### Mean nearest-neighbour distance and formation energy for a set of crystals that contain cadmium

Calculations with MACE-MPA-0, carried out in MACE 0.3.16, yielded the mean nearest-neighbour distance and formation energy of the 13 crystals that contain cadmium shown in the table.

```
crystal             mean nearest-neighbour distance (Å)  formation energy (eV/atom)
Cd7Sb (P4/mmm)                                     3.18                        0.04
Cd2Pb2Te3Se (Pmmm)                                 3.09                       -0.38
Cd2TeSe (R-3m)                                     2.94                       -0.38
CdSnSe2 (R-3m)                                     2.93                       -0.46
CdHgTeSe (P3m1)                                    2.76                       -0.38
ZnCd2Se2S (Cm)                                     2.48                       -0.67
ZnCd3S4 (P-43m)                                    2.45                       -0.68
Ca2CdO3 (P-3m1)                                    2.39                       -2.47
ZnCd3O4 (P-6m2)                                    2.21                       -1.18
CdSiN2 (P-6m2)                                     2.17                        0.60
MgCd5O6 (Cm)                                       2.15                       -1.40
Mg2Cd3O5 (I-4m2)                                   2.11                       -1.76
Ti3ZnCdO8 (R3m)                                    1.98                       -2.56
```

A general tendency is observed for the mean nearest-neighbour distance and the formation energy to rise together. One departure is seen for CdSnSe2, whose mean nearest-neighbour distance of 2.93 Å is larger than the 2.17 Å of CdSiN2, while its formation energy of -0.46 eV/atom is lower than the 0.60 eV/atom of CdSiN2. The highest formation energy in the table is found for CdSiN2 (0.60 eV/atom), the lowest for Ti3ZnCdO8 (-2.56 eV/atom).